### Longitudinal speed of sound, density and bulk modulus for a set of crystals of four elements

This table records the longitudinal speed of sound, density and bulk modulus calculated for 9 crystals of four elements. UPET 0.3.1 was used with PET-OMAD-S throughout.

```
crystal      structure  longitudinal speed of sound (km/s)  density (g/cm³)  bulk modulus (GPa)
SbAs3Te5Se          Cm                                 3.1              6.5                38.8
Ti4Ta3VC8         C2/m                                 7.3              9.0               265.9
SrGeTeS6         P-31c                                 4.5              3.6                49.4
In3Ag3Te5Se         Cm                                 3.4              7.5                57.0
In5AsP2N2           Cm                                 4.7              5.7                80.0
Al2Ga3Sb4As       Imm2                                 4.2              5.0                52.0
Sc3GaIn2N6        C2/m                                 7.3              6.3               192.4
TiAlWC          P6_3mc                                 6.2              8.5               170.6
Ti2VCN2           Imm2                                 9.4              5.6               271.7
```

Where the bulk modulus was higher, the longitudinal speed of sound was usually higher too. One counterexample was In3Ag3Te5Se, whose bulk modulus of 57.0 GPa was higher than that of SrGeTeS6, at 49.4 GPa. Its longitudinal speed of sound, 3.4 km/s, was nevertheless lower than the 4.5 km/s found for SrGeTeS6. The highest longitudinal speed of sound in the table, 9.4 km/s, was found for Ti2VCN2. The lowest, 3.1 km/s, was found for SbAs3Te5Se. Averaged over the 3 crystals that contain carbon, the longitudinal speed of sound was 7.6 km/s. For the rest it was 4.5 km/s.